For each of 9 crystals of space group P-43m that contain arsenic, the longitudinal speed of sound, band gap and estimated Vickers hardness given in the table were obtained from PBE calculations carried out with GPAW. The band gaps obtained with PBE are, as a rule, smaller than measured band gaps.

| crystal | longitudinal speed of sound (km/s) | band gap (eV) | estimated Vickers hardness (GPa) |
|---|---|---|---|
| In4Sb3As | 3.474 | 0.00 | 3.0 |
| Ga4As3P | 5.065 | 0.44 | 6.3 |
| Ga3AlAs4 | 5.019 | 0.52 | 6.0 |
| Ga3BAs4 | 5.228 | 0.53 | 7.4 |
| Al4SbAs3 | 5.423 | 0.75 | 5.5 |
| GaAl3As4 | 5.502 | 1.03 | 6.0 |
| Al3InAs4 | 5.161 | 1.16 | 5.4 |
| Al4AsP3 | 7.225 | 1.32 | 6.8 |
| Al4As3P | 6.188 | 1.39 | 6.3 |

The largest band gap in the table belongs to Al4As3P, with 1.39 eV. At the other end of the range lies In4Sb3As, with 0.00 eV. The data suggest a general tendency: where the band gap is larger, the longitudinal speed of sound is usually higher too. One departure from the trend concerns Al3InAs4 and Al4SbAs3. With 1.16 eV against 0.75 eV, Al3InAs4 has the larger band gap, but its longitudinal speed of sound (5.161 km/s) is lower than that of Al4SbAs3 (5.423 km/s). Taking separately the 6 crystals that contain aluminium, one finds a mean band gap of 1.03 eV for them and of 0.32 eV for the rest.